### Band gap, density and lattice parameter a for crystals with the cubic perovskite structure that contain oxygen

The band gap, density and lattice parameter a of 12 crystals with the cubic perovskite structure that contain oxygen in this table come from PW91 calculations in Quantum ESPRESSO. Mean atomic masses come from the formulas, not from the calculations.

| crystal | mean atomic mass (u) | band gap (eV) | density (g/cm³) | a (Å) |
|---|---|---|---|---|
| TlBiO3 | 92.3 | 0.0 | 9.6 | 4.306 |
| RbBiO3 | 68.5 | 0.0 | 7.0 | 4.322 |
| BaSnO3 | 60.8 | 0.4 | 6.9 | 4.177 |
| KTaO3 | 53.6 | 2.2 | 6.9 | 4.014 |
| NaTaO3 | 50.4 | 2.4 | 6.7 | 3.967 |
| CaHfO3 | 53.3 | 3.7 | 6.4 | 4.099 |
| KBiO3 | 59.2 | 0.0 | 6.3 | 4.272 |
| BaZrO3 | 55.3 | 3.2 | 6.1 | 4.228 |
| GeSnO3 | 47.9 | 1.7 | 6.0 | 4.050 |
| BaTiO3 | 46.6 | 1.8 | 6.0 | 4.018 |
| SrTiO3 | 36.7 | 1.8 | 5.0 | 3.934 |
| NaMoO3 | 33.4 | 0.0 | 4.7 | 3.894 |

Lattice parameter a ranges from 3.894 Å for NaMoO3 to 4.322 Å for RbBiO3. Where the lattice parameter a is larger, the mean atomic mass is usually higher too.

An exception: GeSnO3 has a larger lattice parameter a than KTaO3 (4.050 Å against 4.014 Å), while its mean atomic mass is lower (47.9 u against 53.6 u). A similar lattice parameter a need not mean a similar mean atomic mass. TlBiO3 has 4.306 Å and 92.3 u, RbBiO3 has 4.322 Å and 68.5 u.